### Calculated substitution energy, change in volume per atom and distance to the site's neighbours of point defects in crystals that contain molybdenum

Calculations with MACE-MPA-0+D3(BJ) in MACE 0.3.16 gave the substitution energy, change in volume per atom and distance to the site's neighbours shown here. The table contains 10 point defects in crystals that contain molybdenum.

| crystal | crystal structure | defect | substitution energy (eV) | change in volume (%) | mean distance to neighbours (Å) |
|---|---|---|---|---|---|
| Mo2TeS3 | P3m1 | Nb-doped, cell of 24 atoms | -0.464 | -0.087 | 2.458 |
| W2MoS6 | Cm | Nb-doped, cell of 36 atoms | -0.347 | 0.165 | 2.441 |
| WMo3S8 | Pmm2 | Re-doped, cell of 24 atoms | 1.246 | 1.547 | 2.387 |
| W2Mo2Se3S5 | Cm | Cr-doped, cell of 24 atoms | 1.262 | -0.608 | 2.353 |
| WMoSe4 | P-6m2 | As-doped, cell of 24 atoms | 1.315 | -0.503 | 2.544 |
| MoSeS | Cm | As-doped, cell of 24 atoms | 1.741 | 0.480 | 2.541 |
| WMoS4 | R3m | Sb-doped, cell of 24 atoms | 2.093 | 3.294 | 2.734 |
| Mo2SeS3 | P-6m2 | Fe-doped, cell of 36 atoms | 2.093 | -0.107 | 2.353 |
| WMoSe2S2 | P-6m2 | Bi-doped, cell of 24 atoms | 5.302 | 4.006 | 2.668 |
| WMoSeS3 | P3m1 | Bi-doped, cell of 24 atoms | 5.321 | 4.032 | 2.674 |

A larger change in volume per atom tends to go with a larger distance to the site's neighbours. The rule does not hold for every pair. Re-doped WMo3S8 and As-doped WMoSe4 form an exception. The change in volume per atom of Re-doped WMo3S8 is 1.547 %, against -0.503 % for As-doped WMoSe4. The distance to the site's neighbours of Re-doped WMo3S8 is 2.387 Å, which is smaller than the 2.544 Å of As-doped WMoSe4. A mean change in volume per atom of 1.705 % holds for the 7 crystals that contain tungsten. The remaining crystals give a mean of 0.095 %. The largest change in volume per atom in the table belongs to Bi-doped WMoSeS3, at 4.032 %. The smallest belongs to Cr-doped W2Mo2Se3S5, at -0.608 %.

The pure elements serve as the source and sink of exchanged atoms. All defects are neutral.